The density of states near the Fermi level and mean nearest-neighbour distance shown here for 9 crystals of two elements were obtained by calculation, with LAK as the method and VASP 6.6.1 as the program. Unlike the other columns, the mean atomic mass needs no calculation beyond the chemical formula.

| crystal | structure | DOS within 0.2 eV of the Fermi level (states/eV per atom) | mean atomic mass (u) | mean nearest-neighbour distance (Å) |
|---|---|---|---|---|
| LuAu | CsCl type | 0.5 | 186 | 3.07 |
| ScTa5 | P-62m | 1.0 | 158 | 2.97 |
| CdPt3 | Cu3Au type | 1.0 | 174 | 2.89 |
| AgPt3 | Cu3Au type | 0.9 | 173 | 2.87 |
| NbMo | R-3m | 0.9 | 94 | 2.78 |
| PtRu3 | Pmm2 | 1.1 | 125 | 2.70 |
| Ga2Mo3 | P4/mbm | 0.7 | 85 | 2.56 |
| NiW2 | fluorite | 1.2 | 142 | 2.52 |
| CoNi3 | Cu3Au type | 1.4 | 59 | 2.51 |

The largest mean nearest-neighbour distance in the table belongs to LuAu, at 3.07 Å, and the smallest to CoNi3, at 2.51 Å. On the whole, crystals with a larger mean nearest-neighbour distance also have a higher mean atomic mass, though the pattern is not without exceptions. One exception is NbMo compared with NiW2. Although the mean nearest-neighbour distance of NbMo is larger, at 2.78 Å against 2.52 Å, its mean atomic mass of 94 u is lower than the 142 u of NiW2. Compare NiW2 with CoNi3. The mean nearest-neighbour distance is almost equal (2.52 Å against 2.51 Å), while the mean atomic mass is 142 u for the one and 59 u for the other.